Crystals that contain nitrogen compared by static permittivity and Young's modulus

Using PBE in Quantum ESPRESSO 7.5, we computed the static permittivity and Young's modulus of 12 crystals that contain nitrogen. The table summarizes what came out.

```
crystal,structure,static relative permittivity,Young's modulus (GPa)
ScGaInN3,P3m1,57.0,236.12
Sc2GaN3,P-3m1,53.8,266.41
GaAlN2,P4/mmm,34.4,414.67
RbScCdN2,P-4m2,15.7,45.94
Si3Ge3N8,R-3m,15.4,477.28
ScInN2,P3m1,13.4,128.67
AlBN2,P-4m2,10.5,430.93
Al2GaInN4,P-42m,10.3,232.95
Ga3AlN4,P3m1,10.2,268.82
NaLiSi2Ge2N6,Cm,10.1,231.00
GaAl3N4,P-43m,9.0,286.99
Si2N2O,Cmc2_1,6.3,227.06
```

The highest Young's modulus in the table belongs to Si3Ge3N8, and the lowest Young's modulus belongs to RbScCdN2. In this table, static permittivity and Young's modulus show no clear relation to each other. AlBN2 and Al2GaInN4 are close in static permittivity, at 10.5 and 10.3, while their Young's modulus differs noticeably: 430.93 GPa for AlBN2, 232.95 GPa for Al2GaInN4. Averaged over the 4 crystals that contain scandium, the Young's modulus is 169.28 GPa, compared with 321.21 GPa for the remaining crystals.